### A table of films with (101) faces with their mean nearest-neighbour distance and surface energy

The table below lists the mean nearest-neighbour distance and surface energy of 10 films with (101) faces, as calculated with MACE-MPA-0 in MACE 0.3.16.

```json
[
  {"crystal": "Zr2Fe(101)", "crystal structure": "I4/mcm", "film": "6.3 Å", "mean nearest-neighbour distance (Å)": 2.560, "surface energy (J/m²)": 1.797},
  {"crystal": "BeO(101)", "crystal structure": "P4_2/mnm", "film": "4.6 Å", "mean nearest-neighbour distance (Å)": 1.530, "surface energy (J/m²)": 1.671},
  {"crystal": "Mn2B(101)", "crystal structure": "I4/mcm", "film": "7.9 Å", "mean nearest-neighbour distance (Å)": 2.086, "surface energy (J/m²)": 2.906},
  {"crystal": "IrO2(101)", "crystal structure": "rutile", "film": "10.3 Å", "mean nearest-neighbour distance (Å)": 1.950, "surface energy (J/m²)": 1.728},
  {"crystal": "Zr2Ni(101)", "crystal structure": "I4/mcm", "film": "8.2 Å", "mean nearest-neighbour distance (Å)": 2.633, "surface energy (J/m²)": 1.724},
  {"crystal": "Zr2Si(101)", "crystal structure": "I4/mcm", "film": "6.2 Å", "mean nearest-neighbour distance (Å)": 2.704, "surface energy (J/m²)": 1.853},
  {"crystal": "Co2B(101)", "crystal structure": "I4/mcm", "film": "6.4 Å", "mean nearest-neighbour distance (Å)": 2.035, "surface energy (J/m²)": 2.691},
  {"crystal": "Bi2TeO2(101)", "crystal structure": "I4/mmm", "film": "3.8 Å", "mean nearest-neighbour distance (Å)": 2.347, "surface energy (J/m²)": 0.370},
  {"crystal": "Al3Fe4(101)", "crystal structure": "I4/mmm", "film": "8.7 Å", "mean nearest-neighbour distance (Å)": 2.453, "surface energy (J/m²)": 2.042},
  {"crystal": "SrFe2As2(101)", "crystal structure": "I4/mmm", "film": "11.3 Å", "mean nearest-neighbour distance (Å)": 2.493, "surface energy (J/m²)": 1.013}
]
```

The highest surface energy in the table belongs to Mn2B(101) (2.906 J/m²), the lowest to Bi2TeO2(101) (0.370 J/m²). No clear tendency links the mean nearest-neighbour distance with the surface energy in this set of crystals. Although the mean nearest-neighbour distance of Al3Fe4(101), 2.453 Å, is close to that of SrFe2As2(101), 2.493 Å, their surface energies differ clearly: 2.042 J/m² against 1.013 J/m². Grouping the table, we obtain a mean surface energy of 1.256 J/m² for the 3 crystals that contain oxygen and of 2.004 J/m² for all others.